### Table of phonon-limited resistivity at 300 K, bulk modulus and electron mean free path at 300 K for crystals of space group P4/mmm

We calculate the phonon-limited resistivity at 300 K, bulk modulus and electron mean free path at 300 K of 16 crystals of space group P4/mmm with PBEsol, using the unnamed code, and collect the results in the table below.

```
crystal,resistivity from phonons at 300 K (μΩ cm),bulk modulus (GPa),electron mean free path at 300 K (nm)
NbAlMo2,51.4,204,2.4
ZrTaGe2,48.5,141,3.2
Y3Zn2Pd,42.3,76,4.0
Zr2TiTaN4,25.0,296,2.7
NbAl2Ir,19.9,192,6.3
VWSi2Ge2,19.3,187,11.5
TaWSi2Ge2,17.0,195,13.2
ZrHfC2,15.7,243,22.5
Ta2RuW,12.8,270,16.9
AlNi5As,11.5,193,28.9
Nb3W,10.8,213,5.6
NbAl2Ru3,9.9,230,14.5
ZrHfB2,9.6,175,7.8
AlNi2Cu,8.8,189,21.7
Al3Cu2Ru,7.6,156,22.6
Pd4SiGe,7.1,169,19.9
```

The bulk modulus ranges from 76 GPa for Y3Zn2Pd up to 296 GPa for Zr2TiTaN4. This set of crystals shows no clear link between phonon-limited resistivity at 300 K and bulk modulus.